# Maximum atomic spin moment, change in volume per atom and gap between filled and empty levels for a set of point defects in crystals that contain silicon

We start with a table of 13 point defects in crystals that contain silicon. Its columns show the maximum atomic spin moment, change in volume per atom and gap between filled and empty levels, each calculated with the unnamed code at the PBE level.

```
crystal      crystal structure                      defect  max. spin moment of an atom (μB)  change in volume (%)  gap between filled and empty levels (eV)
In4SiGe3O14               R-3m  Ga-doped, cell of 44 atoms                             0.070                 0.808                                     0.000
Mg2HfSiO6                   R3  Ga-doped, cell of 40 atoms                             0.084                -1.062                                     0.000
LuScSi2O7                   C2  Ca-doped, cell of 44 atoms                             0.107                 2.239                                     0.000
ScInSi2O7                   C2  Mg-doped, cell of 44 atoms                             0.109                -0.620                                     0.000
Mg2SiSnO6                   R3  Sb-doped, cell of 40 atoms                             0.129                 4.972                                     0.000
SiGeO4                  P2_1/c  Bi-doped, cell of 48 atoms                             0.136                 3.924                                     0.039
SiO2                    P3_121                    16.7% Al                             0.175                 6.901                                     0.000
HfSi5N8                     Pm  Bi-doped, cell of 42 atoms                             0.177                 3.495                                     0.184
Si2GeO6                     C2                      25% Ga                             0.184                 3.786                                     0.038
HfSiO4                I4_1/amd   P-doped, cell of 36 atoms                             0.277                 4.327                                     0.696
Si3N4                   P6_3/m   C-doped, cell of 42 atoms                             0.373                 0.954                                     0.881
Si3GeO8                   Immm  Fe-doped, cell of 36 atoms                             1.459                 1.022                                     0.615
YScSi2O7                    C2  Fe-doped, cell of 33 atoms                             2.704                 1.260                                     0.722
```

Of the crystals in the table, Fe-doped YScSi2O7 has the largest maximum atomic spin moment, at 2.704 μB, and Ga-doped In4SiGe3O14 has the smallest, at 0.070 μB. As a rule, crystals with a larger maximum atomic spin moment also have a larger gap between filled and empty levels, though there are exceptions.

Compare SiO2 with 16.7% Al with Bi-doped SiGeO4. Although SiO2 with 16.7% Al has the larger maximum atomic spin moment of the two (0.175 μB and 0.136 μB), its gap between filled and empty levels of 0.000 eV is smaller than the 0.039 eV of Bi-doped SiGeO4. Splitting the table in two is useful here: the 3 crystals that contain scandium average 0.973 μB in maximum atomic spin moment, and the others average 0.306 μB.